Here we look at 6 crystals of space group P4_2/mnm. The table shows their mean nearest-neighbour distance and density. We calculated these values with HISS, using the unnamed plane-wave code. One column is different from the others. The mean atomic mass comes from the formula, not from the calculations.

| crystal | mean nearest-neighbour distance (Å) | mean atomic mass (u) | density (g/cm³) |
|---|---|---|---|
| V2WO6 | 1.9186 | 42.41 | 6.70 |
| TiO2 | 1.9328 | 26.62 | 4.35 |
| ScN | 2.0833 | 29.48 | 3.33 |
| TiS2 | 2.3483 | 37.33 | 3.22 |
| AlN | 1.8534 | 20.49 | 3.20 |
| TiSe2 | 2.4689 | 68.60 | 5.09 |

Which crystal has the largest mean nearest-neighbour distance? The answer is TiSe2, with 2.4689 Å. The smallest mean nearest-neighbour distance is found for AlN, with 1.8534 Å. The mean atomic mass and the mean nearest-neighbour distance tend to move together. Where the mean atomic mass is higher, the mean nearest-neighbour distance is usually larger too. A few crystals may not follow this. Be careful with this trend. For V2WO6, the mean atomic mass is 42.41 u and the mean nearest-neighbour distance is 1.9186 Å. For ScN, the mean atomic mass is 29.48 u and the mean nearest-neighbour distance is 2.0833 Å. Here the higher mean atomic mass comes with a mean nearest-neighbour distance that is smaller.